Using PBE in CP2K, ionisation energy, band gap and electron affinity were calculated for 11 films with (11-20) faces, and the table gives the results. The crystal structures were relaxed beforehand with another method, PBEsol.

```
crystal,crystal structure,film,ionisation energy (eV),band gap (eV),electron affinity (eV)
LiBiO3(11-20),R-3c,8.1 Å,7.303,0.15,7.15
Al3AsN2(11-20),P3m1,4.9 Å,4.522,0.44,4.08
ScAlTeC(11-20),R3m,3.8 Å,5.130,1.43,3.70
LiAlS2(11-20),P3m1,5.6 Å,6.443,2.87,3.57
MgZnO2(11-20),R3m,4.8 Å,5.460,2.03,3.43
BaAlSiH(11-20),P3m1,4.3 Å,3.709,0.56,3.15
LiAlO2(11-20),R-3m,8.4 Å,5.930,3.55,2.38
ScAlMgO4(11-20),R3m,6.5 Å,5.762,3.73,2.03
Li2HCl(11-20),R-3m,8.3 Å,5.447,3.64,1.81
Y3AlN4(11-20),R-3m,6.7 Å,2.975,1.18,1.80
Cs2NaBr3(11-20),P-3m1,4.7 Å,5.623,4.09,1.53
```

The electron affinity and the band gap tend to move in opposite directions: a crystal whose electron affinity is larger usually has a smaller band gap. Against the trend, the band gap of LiAlS2(11-20) (2.87 eV) is larger than that of Y3AlN4(11-20) (1.18 eV), even though the electron affinity of LiAlS2(11-20) is larger, 3.57 eV against 1.80 eV.